# Point defects in crystals that contain iron: density of states near the Fermi level and maximum atomic spin moment

This table lists the density of states near the Fermi level and maximum atomic spin moment of 10 point defects in crystals that contain iron. The values were calculated with PBEsol in the unnamed plane-wave code.

```
crystal    crystal structure                               defect  DOS within 0.4 eV of the Fermi level (states/eV per atom)  max. spin moment of an atom (μB)
FeAg3C6N6              P-31m            B-doped, cell of 32 atoms                                                        0.3                               0.6
Fe2O3                   R-3c           Co-doped, cell of 40 atoms                                                        0.7                               1.0
FeSb2                 I4/mcm           Co-doped, cell of 24 atoms                                                        0.8                               1.4
LuFe2            cubic Laves     H interstitial, cell of 25 atoms                                                        0.8                               1.7
Al3Fe5                 Im-3m           Pb-doped, cell of 32 atoms                                                        1.0                               2.3
GaFe3             Cu3Au type           Mn-doped, cell of 32 atoms                                                        0.7                               2.4
FeCo               CsCl type                             12.5% Sc                                                        0.8                               2.6
Fe2Co3Ni3              P-4m2           Al-doped, cell of 32 atoms                                                        0.9                               2.7
Fe6CoPt                 R-3m  Fe-on-Pt antisite, cell of 32 atoms                                                        0.8                               2.7
LuScFe4O8               C2/m    Lu interstitial, cell of 29 atoms                                                        0.4                               3.4
```

The density of states near the Fermi level ranges from 0.3 states/eV per atom for B-doped FeAg3C6N6 to 1.0 states/eV per atom for Pb-doped Al3Fe5. There is no obvious pattern linking the maximum atomic spin moment to the density of states near the Fermi level in these data.